Calculations with PBEsol in VASP gave the density and volume per atom listed here. The table holds 7 crystals that contain selenium. The mean atomic mass does not depend on the method. It follows from the formula.

| crystal | structure | density (g/cm³) | mean atomic mass (u) | volume per atom (Å³) |
|---|---|---|---|---|
| Mg4Bi2Se | P4/mmm | 5.04 | 84.9 | 28.0 |
| GeSnSeC | R3m | 5.47 | 70.6 | 21.4 |
| BaZrSe3 | cubic perovskite | 5.49 | 93.1 | 28.2 |
| Zn2TeSe | P-6m2 | 6.77 | 84.3 | 20.7 |
| Zn6Te5Se | Cmmm | 6.97 | 92.4 | 22.0 |
| PtSnSe4 | P2/m | 7.34 | 104.9 | 23.7 |
| ZnHg3TeSe2S | Pm | 7.37 | 123.1 | 27.7 |

The density ranges from 5.04 g/cm³ for Mg4Bi2Se to 7.37 g/cm³ for ZnHg3TeSe2S. Compare mean atomic mass and density. In most cases, the crystal with the higher mean atomic mass also has the higher density. Mg4Bi2Se and GeSnSeC are one exception. The mean atomic mass of Mg4Bi2Se is higher (84.9 u against 70.6 u). But its density is lower (5.04 g/cm³ against 5.47 g/cm³). Density is mean atomic mass divided by volume per atom. Mg4Bi2Se has the heavier atoms, but also the larger volume per atom: 28.0 Å³ against 21.4 Å³ for GeSnSeC. The volume wins, and Mg4Bi2Se is less dense.